In this table you will find 16 crystals of two elements. I computed their volume per atom and density with MEAM, running LAMMPS. I have included the mean atomic mass, but it was not calculated in the same sense as the other columns. It comes from the formula alone.

```
crystal	structure	volume per atom (Å³)	density (g/cm³)	mean atomic mass (u)
LiMg7	P-6m2	22.62	1.62	22
MgAl	CsCl type	19.89	2.14	26
CaMg	CsCl type	30.36	1.76	32
Fe5Co	Cmmm	11.62	8.05	56
CrNi3	I4/mmm	11.12	8.52	57
FeNi	P4/mmm	11.51	8.26	57
FeCo3	Pmm2	11.28	8.57	58
MnCo7	Cmm2	11.10	8.74	58
Co3Ni2	C2/m	11.04	8.85	59
NiCu	P4/nmm	11.34	8.95	61
Ni2Cu3	R-3m	11.43	8.95	62
Fe3Pd	Cu3Au type	12.75	8.92	68
V3Pt	Pm-3n	14.01	10.31	87
Cu3Pt	C2/m	12.77	12.54	96
TiPt	R-3m	15.91	12.68	121
CoPt	P2/m	13.53	15.58	127
```

Knowing the density of a crystal in this table tells us little about its volume per atom. In these notes the density is always mean atomic mass divided by volume per atom, in u over Å³, times 1.6605 for g/cm³. Of the crystals in the table, CaMg has the largest volume per atom (30.36 Å³) and Co3Ni2 the smallest (11.04 Å³). The mean volume per atom is 24.29 Å³ for the 3 crystals that contain magnesium and 12.26 Å³ for all others.